This covers 6 films that contain potassium. For each one the table gives mean nearest-neighbour distance, ionisation energy and band gap, calculated with LDA in Quantum ESPRESSO 7.5.

```
crystal       crystal structure   film  mean nearest-neighbour distance (Å)  ionisation energy (eV)  band gap (eV)
KNO3(010)                  Pnma  7.9 Å                                1.525                     6.4            2.4
K2ICl(11-20)               R-3m  6.8 Å                                3.082                     5.5            3.5
KScO2(11-20)               R-3m  4.8 Å                                2.174                     4.0            2.3
K2Se(111)          antifluorite  4.3 Å                                3.219                     3.5            1.9
CsKO(110)          half-Heusler  7.0 Å                                2.678                     2.6            0.9
K3P(0001)              P6_3/mmc  9.7 Å                                3.220                     2.3            0.3
```

KNO3(010) has the smallest mean nearest-neighbour distance here, 1.525 Å. At the other end is K3P(0001), with 3.220 Å. If you sort by mean nearest-neighbour distance, the ionisation energy mostly drops as you go. A larger mean nearest-neighbour distance tends to mean a lower ionisation energy. KScO2(11-20) and K2ICl(11-20) are a counterexample. With 3.082 Å against 2.174 Å, K2ICl(11-20) has the larger mean nearest-neighbour distance. But its ionisation energy is higher: 5.5 eV, against 4.0 eV for KScO2(11-20).